Results for crystals of space group P3m1: elastic constant C13, Young's modulus and bulk modulus

Below are calculated elastic constant C13, Young's modulus and bulk modulus for 15 crystals of space group P3m1. The values come from MACE-MPA-0 calculations run in MACE 0.3.16.

```
crystal      C13 (GPa)  Young's modulus (GPa)  bulk modulus (GPa)
ZrTaNb2N4          210                  435.3                 326
TiVCrN3            188                  283.5                 244
CoRh7Ru6           175                  404.4                 304
FeMoAsP            163                  237.8                 186
AlRhRu             151                  267.3                 232
Al2GaPt2           121                  160.3                 154
Ti2MnCN2            77                  338.0                 172
AlGaInN3            74                  206.4                 156
MnCoPd              65                  131.8                 126
Al3Ga3AsP5          46                  108.7                  86
Si12Sn3C            35                   86.8                  68
AlGa2Sb3            27                   65.6                  51
Mg3HgTe2SeS         26                   37.7                  39
MgZnCdTe3           23                   37.5                  37
MgGeSbN             22                   63.0                  49
```

The Young's modulus ranges from 37.5 GPa for MgZnCdTe3 to 435.3 GPa for ZrTaNb2N4. A higher bulk modulus mostly goes with a higher Young's modulus. Compare AlRhRu and Ti2MnCN2: bulk modulus 232 GPa and 172 GPa, Young's modulus 267.3 GPa and 338.0 GPa. Despite the higher bulk modulus, AlRhRu has the lower Young's modulus. Calculations of this kind say nothing about synthesisability. Some of the crystals listed are known only on paper.